### Crystals that contain mercury: calculated density and volume per atom

Using CHGNet 0.3.0+D3(BJ) calculations run in the chgnet package, the density and volume per atom were determined for 9 crystals that contain mercury. The results are shown below.

```
crystal    structure  density (g/cm³)  volume per atom (Å³)
MgHgI4         P-4m2             5.18                39.111
Hg3AsSe4I     P6_3mc             7.25                28.479
Hg2SeS           R3m             7.73                27.503
HgS         wurtzite             7.41                26.060
HgS           P6_3mc             7.46                25.902
CdHgS2         P-4m2             6.11                25.623
Cd3Hg2S5       I-4m2             5.84                25.552
Ga2HgSe4         I-4             6.12                25.426
Ce2CdHgO6        R32             7.42                15.430
```

Here the density varies without any evident dependence on the volume per atom. To obtain the density in g/cm³, one divides the mean atomic mass in u by the volume per atom in Å³ and multiplies the result by 1.6605. At 39.111 Å³, the volume per atom of MgHgI4 is largest among these crystals, and at 15.430 Å³, that of Ce2CdHgO6 is smallest.